This table contains band gap and width of the top valence band of 8 crystals of space group C2/m, computed at the PBEsol level with the unnamed code.

| crystal | band gap (eV) | top valence band width (eV) |
|---|---|---|
| Ba2TaBiO6 | 2.4 | 1.4 |
| Nb2O5 | 2.2 | 1.0 |
| NaAuO2 | 1.2 | 0.9 |
| Ga2O3 | 2.2 | 0.7 |
| AgRhS2O8 | 1.1 | 0.6 |
| Ba2LaNbO6 | 3.1 | 0.3 |
| In2Ge2O7 | 2.0 | 0.2 |
| CsNbP2O8 | 2.8 | 0.2 |

Across the table, the width of the top valence band shows no clear dependence on the band gap.

Calculations with PBEsol usually give band gaps smaller than measured ones.